For 8 crystals that contain tin, the table gives the density, volume per atom and density of states near the Fermi level, as calculated with vdW-DF3-opt1 in Quantum ESPRESSO 7.5. The column of mean atomic mass is derived from the formula alone.

```
crystal    structure  density (g/cm³)  mean atomic mass (u)  volume per atom (Å³)  DOS within 0.2 eV of the Fermi level (states/eV per atom)
NiAuSn        I4/mmm             12.0                   125                  17.2                                                      0.662
CuPd2Sn       P4/mmm             10.7                    99                  15.3                                                      0.401
NiPdSn        I4/mmm              9.9                    95                  15.9                                                      0.686
NiAgSn        I4/mmm              9.2                    95                  17.2                                                      0.642
ZrNi2Sn     P6_3/mmc              8.7                    82                  15.5                                                      0.697
InNiSn        I4/mmm              8.4                    97                  19.2                                                      0.412
CdSn4Te5          I4              6.6                   123                  30.9                                                      0.097
Ti3Sn     Cu3Au type              6.2                    66                  17.4                                                      1.478
```

Crystals with a higher mean atomic mass mostly have a lower density of states near the Fermi level. An exception: the mean atomic mass of NiAuSn is higher than that of CuPd2Sn (125 u against 99 u), but its density of states near the Fermi level is higher (0.662 states/eV per atom against 0.401 states/eV per atom). The mean atomic mass of NiAuSn, 125 u, is close to that of CdSn4Te5, 123 u. Their densities of states near the Fermi level, 0.662 states/eV per atom and 0.097 states/eV per atom, are not.